The table below lists the volume per atom and formation energy of 9 crystals of space group Imm2, which I calculated with PBEsol in the unnamed code.

| crystal | volume per atom (Å³) | formation energy (eV/atom) |
|---|---|---|
| In3Sb2As | 32.4 | -0.1035 |
| GeBi2Te2S2 | 29.0 | -0.1422 |
| Ga3As2P | 21.8 | -0.3425 |
| InB2PN2 | 16.4 | -0.4971 |
| GaB2PN2 | 14.2 | -0.6054 |
| HfMoAs2 | 17.3 | -0.6672 |
| AlB2PN2 | 13.1 | -0.7023 |
| La2Al2GaAs | 23.0 | -0.7518 |
| CuSiO3 | 8.6 | -1.7608 |

There was a general tendency for a higher formation energy to go with a larger volume per atom. InB2PN2 and La2Al2GaAs did not fit this. The formation energy of InB2PN2 was higher (-0.4971 eV/atom against -0.7518 eV/atom), but its volume per atom was smaller, 16.4 Å³ against 23.0 Å³. In3Sb2As had the highest formation energy in the table (-0.1035 eV/atom), and CuSiO3 had the lowest formation energy (-1.7608 eV/atom). These results said nothing about whether each crystal can actually be made. Some of them exist only on paper.